Refractive index, formation energy and static permittivity for a set of crystals that contain calcium

The table lists refractive index, formation energy and static permittivity for 8 crystals that contain calcium, calculated with r2SCAN in the unnamed code.

```
crystal       structure  long-wavelength refractive index  formation energy (eV/atom)  static relative permittivity
CaMg5N4              C2                              2.38                      -0.849                          13.8
Ca2MgN2              Cc                              2.45                      -0.856                          15.9
Cs4Ca4SbAs2P       I4mm                              2.33                      -1.035                          11.9
CaMgSe2            C2/m                              2.10                      -1.777                           9.4
CaSnO3              R-3                              1.89                      -2.488                          10.1
CaSiF6            Fm-3m                              1.34                      -3.765                           4.2
CaZrF6            Fm-3m                              1.38                      -4.113                           5.4
CaF2           fluorite                              1.48                      -4.245                           7.2
```

Formation energy and refractive index tend to move together here. Crystals with a higher formation energy mostly show a higher refractive index. The tendency does not hold for CaSiF6 compared with CaF2. With formation energy values of -3.765 eV/atom and -4.245 eV/atom, their refractive indices are 1.34 and 1.48, so the refractive index of CaSiF6 is lower. Of all entries, CaMg5N4 shows the highest formation energy (-0.849 eV/atom) and CaF2 the lowest (-4.245 eV/atom). The mean formation energy is -4.041 eV/atom among the 3 crystals that contain fluorine and -1.401 eV/atom among the rest.